# Table of formation energy, density and maximum zone-centre phonon frequency without LO shift for crystals of space group I4/mmm that contain bromine

I calculated the formation energy, density and maximum zone-centre phonon frequency without LO shift of 6 crystals of space group I4/mmm that contain bromine with PET-OMat-S in UPET 0.3.1, and the table below lists the results.

```
crystal     formation energy (eV/atom)  density (g/cm³)  max. phonon at Γ, no LO shift (cm⁻¹)
Zn4CBr4                          -0.02             5.80                                 503.9
Mg4CBr4                          -0.75             3.91                                 464.7
Na5BrCl4                         -1.90             2.32                                 219.6
Li5BrCl4                         -1.89             2.38                                 358.2
Cs2SnI4Br2                       -1.17             4.21                                 183.8
Hg4CBr4                           0.26             8.97                                 353.0
```

Hg4CBr4 has the highest density in the table, 8.97 g/cm³, and Na5BrCl4 the lowest, 2.32 g/cm³. On the whole, the density is higher where the formation energy is higher. Mg4CBr4 does not fit this: its formation energy is higher than that of Cs2SnI4Br2 (-0.75 eV/atom against -1.17 eV/atom), yet its density is lower (3.91 g/cm³ against 4.21 g/cm³).